Results for films that contain indium: minimum direct gap, ionisation energy and electron affinity

Computed values of the minimum direct gap, ionisation energy and electron affinity are given for 15 films that contain indium. We used PBEsol within GPAW 26.7.0. We used structures relaxed previously with r2SCAN.

```
crystal             crystal structure    film  minimum direct gap (eV)  ionisation energy (eV)  electron affinity (eV)
Al2InBi2As(010)                    Cm   8.9 Å                     0.88                   4.401                     3.6
InSb(110)                 zinc blende   9.2 Å                     0.84                   4.488                     3.7
AlIn2Sb3(010)                    Imm2  13.6 Å                     0.80                   4.501                     3.7
AlIn2Sb2As(010)                  Imm2  19.8 Å                     0.28                   4.588                     4.3
Ga2In2SbAs3(010)                   Cm  10.6 Å                     0.65                   4.714                     4.1
GaIn2SbAs2(010)                    Cm   6.4 Å                     0.77                   4.753                     4.4
GaInSbP(11-20)                   P3m1   6.3 Å                     0.71                   4.864                     4.5
Ga3In2As5(010)                     Cm   6.2 Å                     0.73                   4.956                     4.6
GaInTeS2(010)                    Imm2   7.5 Å                     1.90                   4.991                     3.1
In2AsN(100)                    Pmn2_1   5.8 Å                     0.72                   5.090                     4.5
InCl(001)                        Cmcm  11.3 Å                     1.85                   5.112                     3.4
Ga3InSb2As2(11-20)               P3m1   4.3 Å                     1.54                   5.154                     3.7
AlInAsP(11-20)                   P3m1   6.2 Å                     1.39                   5.435                     4.3
GaIn3P4(010)                       Cm   4.1 Å                     2.06                   5.544                     3.6
AlGaInP3(010)                      Cm   3.9 Å                     2.17                   5.649                     3.6
```

- Crystals with a larger minimum direct gap tend to have a smaller electron affinity. The trend is not strict.
- The trend does not hold for Ga3In2As5(010) and AlIn2Sb2As(010). Ga3In2As5(010) has a minimum direct gap of 0.73 eV, which is larger than the 0.28 eV of AlIn2Sb2As(010). Its electron affinity of 4.6 eV is still larger than the 4.3 eV of AlIn2Sb2As(010).
- AlGaInP3(010) has the largest minimum direct gap in the table, at 2.17 eV. AlIn2Sb2As(010) has the smallest, at 0.28 eV.
- Averaged over the 7 crystals that contain antimony, the minimum direct gap is 0.80 eV. The other crystals give a mean of 1.46 eV.